### Data brief: net spin moment per atom, density and volume per atom of crystals that contain iron

For 13 crystals that contain iron, the net spin moment per atom, density and volume per atom were calculated with r2SCAN using VASP. The results are tabulated below. No calculation was needed for the mean atomic mass, which followed from the formula.

```
crystal              mean atomic mass (u)  net moment per atom (μB)  density (g/cm³)  volume per atom (Å³)
TiFeO3 (R-3)                           30                       0.8             4.89                10.297
Sr4Fe4O11 (Cmmm)                       39                       0.9             5.41                12.105
AlFe2Co4Si (P4/nmm)                    50                       1.4             7.50                11.137
Zn2FeSi (Heusler)                      54                       0.5             6.59                13.523
FeCoNi2 (P4/mmm)                       58                       1.5             8.87                10.861
FeGe (NiAs type)                       64                       0.9             7.84                13.613
ZrFePbBiO6 (Imm2)                      66                       0.5             7.71                14.198
Fe2TeSe6 (P4_2/mnm)                    79                       0.7             5.65                23.305
Fe3Ni3Pt2 (P-4m2)                      92                       1.6            12.20                12.482
FeNi2Pt (P-3m1)                        92                       1.2            12.32                12.410
Fe2Ni4Ir3 (Imm2)                      103                       1.1            13.85                12.297
FeGePb (Ima2)                         112                       0.9             9.83                18.909
Ta4FeTe4Se4 (F-43m)                   124                       0.3             8.15                25.159
```

Across the table, the volume per atom ranged from 10.297 Å³ for TiFeO3 to 25.159 Å³ for Ta4FeTe4Se4. Where the mean atomic mass was higher, the volume per atom was usually larger too. An exception appeared between Fe2Ni4Ir3 and FeGe. The mean atomic mass was 103 u for Fe2Ni4Ir3 and 64 u for FeGe, but the volume per atom was 12.297 Å³ and 13.613 Å³, so the volume per atom of Fe2Ni4Ir3 was smaller.